I computed the change in volume per atom and distance to the site's neighbours for 14 point defects in crystals that contain lithium with PET-OMat-S, using UPET, and collect the results in the following table.

| crystal | crystal structure | defect | change in volume (%) | mean distance to neighbours (Å) |
|---|---|---|---|---|
| LiMgVO4 | Cmcm | Cd-doped, cell of 28 atoms | 3.574 | 2.23 |
| Cs2LiLuCl6 | Fm-3m | Bi-doped, cell of 40 atoms | 1.739 | 2.72 |
| Li2TiMoO6 | R3 | 25% Zn | 1.546 | 2.15 |
| Li2MgPbP2O8 | P-3 | 4.17% N | 1.343 | 1.65 |
| Li2O | R-3m | 12.5% N, +2% biaxial strain in the (111) plane | 1.044 | 2.05 |
| Li4NiHg2Sn | R3m | Cu-doped, cell of 32 atoms | 0.743 | 2.73 |
| Li4ZrO4 | Cmcm | 6.25% N | 0.650 | 2.10 |
| Li2TiCoO4 | C2/m | 25% Ni | 0.215 | 2.12 |
| LiF | rock salt | Zn-doped, cell of 54 atoms | -0.215 | 2.03 |
| LiFeP | P4/nmm | Co-doped, cell of 24 atoms | -0.260 | 2.22 |
| Li2TaNbO6 | R3 | Ni-doped, cell of 40 atoms | -0.411 | 2.11 |
| NaLiNb2O6 | R3 | W-doped, cell of 40 atoms | -0.494 | 1.88 |
| LiPt7 | Fm-3m | Cu-doped, cell of 32 atoms | -0.626 | 2.75 |
| LiTa2AgO6 | R3 | Ti-doped, cell of 40 atoms | -0.829 | 2.02 |

The change in volume per atom and the distance to the site's neighbours do not appear to be related in any clear way here. I find the largest change in volume per atom for Cd-doped LiMgVO4 (3.574 %) and the smallest for Ti-doped LiTa2AgO6 (-0.829 %).